## Calculated band gap and elastic constant C12 of crystals that contain selenium

The table below lists the band gap and elastic constant C12 of 12 crystals that contain selenium, which we calculate with PBEsol in the unnamed plane-wave code.

```
crystal	structure	band gap (eV)	C12 (GPa)
Ca2CdSe2F2	P-4m2	2.0	26.00
BaHgSe2	R-3m	1.8	18.99
Mg4TeSe2S	P3m1	1.5	38.20
Mg6TeSeS4	P3m1	1.2	42.80
Mg2Zn2HgSe5	I-4m2	0.9	29.86
ZnCdSe2	P-4m2	0.7	31.93
Mg2Zn2Te3Se	R3m	0.6	30.60
Cr2CdSe4	spinel	0.2	64.15
CdAg2GeSe4	I-42m	0.0	50.51
Hg4TeSe2S	P3m1	0.0	43.34
HgSbSe2	R-3m	0.0	57.40
Ag2HgSnSe4	I-42m	0.0	48.40
```

The elastic constant C12 ranges from 18.99 GPa for BaHgSe2 to 64.15 GPa for Cr2CdSe4. Where the elastic constant C12 is higher, the band gap is mostly smaller. The tendency does not hold for Mg6TeSeS4 and Mg2Zn2Te3Se. With 42.80 GPa against 30.60 GPa, Mg6TeSeS4 has the higher elastic constant C12, yet its band gap is larger: 1.2 eV against 0.6 eV.